The table below lists the mean nearest-neighbour distance and effective electron mass of 14 crystals of space group Imm2, calculated with PBE+D3(BJ) in SIESTA 5.4.2.

```
crystal      mean nearest-neighbour distance (Å)  electron mass (mₑ)
Al2Ga2InSb5                               2.6927                0.03
Cd7Se6S                                   2.6211                0.07
Zn7Se6S                                   2.4323                0.11
AlGa2P2N                                  2.1754                0.12
MgZn6O7                                   1.9870                0.18
Mg7Se6S                                   2.5445                0.20
B3PN2                                     1.6437                0.31
Ag2Bi2SO3                                 2.3517                0.33
B3P2N                                     1.7187                0.39
Mg2GeH2O5                                 1.5396                0.44
Mg2SiH2O5                                 1.4782                0.45
Mg2SnH2O5                                 1.6319                0.45
Mg4H5F3                                   1.9460                0.53
Li2Bi2SO3                                 2.2759                0.99
```

Where the mean nearest-neighbour distance is larger, the effective electron mass is usually smaller. The rule does not hold for every pair. Although Li2Bi2SO3 has the larger mean nearest-neighbour distance (2.2759 Å, compared with 1.6437 Å for B3PN2), its effective electron mass of 0.99 mₑ is larger than the 0.31 mₑ of B3PN2. Ag2Bi2SO3 and MgZn6O7 also go against the tendency: Ag2Bi2SO3 has the larger mean nearest-neighbour distance (2.3517 Å against 1.9870 Å), yet its effective electron mass is larger than that of MgZn6O7 (0.33 mₑ against 0.18 mₑ). At the two ends of the mean nearest-neighbour distance range stand Al2Ga2InSb5, at the top with 2.6927 Å, and Mg2SiH2O5, at the bottom with 1.4782 Å.